### A table of point defects in crystals that contain carbon and their change in volume per atom and distance to the site's neighbours

The table lists 16 point defects in crystals that contain carbon. For each one it gives the change in volume per atom and distance to the site's neighbours. All values were calculated with SevenNet-0 in SevenNet.

| crystal | crystal structure | defect | change in volume (%) | mean distance to neighbours (Å) |
|---|---|---|---|---|
| Si7C5 | P3m1 | 20% H | 7.245 | 1.1006 |
| TiSiC2 | P6_3mc | Sc-doped, cell of 32 atoms | 1.184 | 2.1598 |
| LiMoC2 | R-3m | Ti-doped, cell of 28 atoms | 0.039 | 2.0987 |
| Si2GeC | Pmn2_1 | 6.25% In | 2.733 | 2.2397 |
| Hf2Al4C5 | R-3m | Ta-doped, cell of 33 atoms | −0.695 | 2.3150 |
| Hf4WC5 | R-3m | Ti-doped, cell of 30 atoms | −1.107 | 2.2512 |
| Si7Ge2SnC6 | Pm | 14.3% Fe | −2.838 | 1.8389 |
| Nb2C | CdI2 type | 25% N, −1% biaxial strain in the (0001) plane | −0.697 | 2.1872 |
| TiCrC2 | R-3m | Ta-doped, cell of 28 atoms | 1.479 | 2.1587 |
| WSiC2 | P3m1 | 25% Fe | −4.047 | 1.9551 |
| B13C2 | R-3m | Ga-doped, cell of 60 atoms | 2.242 | 2.0577 |
| Zr2CN | R-3m | 25% B | 1.371 | 2.3662 |
| TaNb3C2N2 | Pm | 25% B | 2.526 | 2.3152 |
| ZrHfC2 | R-3m | B-doped, cell of 28 atoms | 0.738 | 2.4083 |
| HfWCN | P3m1 | 25% S | 5.867 | 2.4379 |
| SiGe2C | R3m | P-doped, cell of 28 atoms | 0.093 | 1.7602 |

At the top for change in volume per atom stands Si7C5 with 20% H, with 7.245 %. At the bottom stands WSiC2 with 25% Fe, with −4.047 %. The distance to the site's neighbours and the change in volume per atom vary here without a clear connection.

By distance to the site's neighbours, B-doped ZrHfC2 and HfWCN with 25% S are almost twins, at 2.4083 Å and 2.4379 Å. By change in volume per atom they are not. It is 0.738 % for B-doped ZrHfC2 and 5.867 % for HfWCN with 25% S. On average, the change in volume per atom is 3.255 % for the 3 crystals that contain nitrogen, and 0.490 % for the others.